### Calculated values: distance to the site's neighbours and change in volume per atom of point defects in crystals that contain zinc

The table below lists the distance to the site's neighbours and change in volume per atom of 11 point defects in crystals that contain zinc, calculated with PBE+D3(BJ) in VASP.

```
crystal    crystal structure                                         defect  mean distance to neighbours (Å)  change in volume (%)
ZnAu2SiO4              P-3m1                                        6.25% N                            1.853                 −4.92
ZnCd2Cl6               P-3m1                                         25% Ga                            2.608                 −0.70
ZnSnSe2                  R3m                                         25% Al                            2.387                 −0.63
ZnCdSeS                  R3m                                        14.3% P                            2.357                 −0.59
MgZnO2                  Pmma                     Al-doped, cell of 32 atoms                            1.893                 −0.05
ZnSiN2                   R3m                     Ga-doped, cell of 28 atoms                            1.927                  0.58
ZnSnTeC           I2_12_12_1  25% Sb, −1% biaxial strain in the (001) plane                            2.216                  0.70
ZnIn2S4                  R3m                                       12.5% Sn                            2.707                  0.75
Zn2NCl                  P3m1  25% C, +2% biaxial strain in the (0001) plane                            2.011                  1.29
ZnSnTe2                  R3m                     In-doped, cell of 28 atoms                            2.815                  1.35
ZnAl2SiO6              P-3m1                     Nb-doped, cell of 40 atoms                            2.089                  1.75
```

- At 2.815 Å, In-doped ZnSnTe2 has the largest distance to the site's neighbours in the table, and ZnAu2SiO4 with 6.25% N, at 1.853 Å, has the smallest.
- For the crystals listed, the distance to the site's neighbours varies without any clear dependence on the change in volume per atom.
- Separating the 3 crystals that contain oxygen from the rest gives mean distance to the site's neighbours values of 1.945 Å and 2.378 Å respectively.